# Calculated ionisation energy, electron affinity, energy above the bulk and mean nearest-neighbour distance, sheets that contain zinc

For 10 sheets that contain zinc I ran PBE+D3(BJ) calculations in GPAW 26.7.0. The table gives the resulting ionisation energy, electron affinity, energy above the bulk and mean nearest-neighbour distance.

```
crystal           form  ionisation energy (eV)  electron affinity (eV)  energy above the bulk (J/m²)  mean nearest-neighbour distance (Å)
ZnCdCl4   single layer                     7.8                    3.70                          0.20                               2.5112
ZnWO4     single layer                     7.6                    4.08                          0.36                               1.8565
MgZnBr4   single layer                     7.1                    3.61                          0.21                               2.6423
ZnCdP2S6  single layer                     6.1                    3.96                          0.30                               2.1633
ZnPS3     single layer                     6.0                    3.77                          0.32                               2.1449
ZnSe          4 layers                     5.7                    3.87                          0.41                               2.5144
ZnPbSe2       2 layers                     5.6                    4.70                          0.34                               2.5921
Ta2ZnS4   single layer                     5.4                    5.22                          0.57                               2.4758
ZnPTe3        2 layers                     4.8                    4.40                          0.37                               2.4911
Zn2AsBr   single layer                     4.2                    4.05                          0.30                               2.4460
```

The electron affinity and the mean nearest-neighbour distance show no clear connection here. MgZnBr4 has the largest mean nearest-neighbour distance in the table, 2.6423 Å. ZnWO4 has the smallest, 1.8565 Å.